Calculated maximum zone-centre phonon frequency without LO shift and bulk modulus of crystals of two elements

Below are 10 crystals of two elements with their maximum zone-centre phonon frequency without LO shift and bulk modulus, each calculated in tblite using GFN1-xTB.

```
crystal	max. phonon at Γ, no LO shift (cm⁻¹)	bulk modulus (GPa)
Ge5Sn7 (P3m1)	238	56.87
Ru11W (R32)	207	219.80
Si5Sn (P2/m)	488	78.65
Si9Sn (R3m)	468	78.54
CoSi2 (fluorite)	337	173.70
Ge3Sn2 (Cm)	264	67.23
V4C3 (Cmmm)	536	173.08
Si3Ge7 (R3m)	377	73.37
Si7Sn (I-42m)	472	86.08
TaW6 (I4/mmm)	215	303.04
```

No clear trend links bulk modulus to maximum zone-centre phonon frequency without LO shift in this table. The bulk modulus ranges from 56.87 GPa for Ge5Sn7 to 303.04 GPa for TaW6.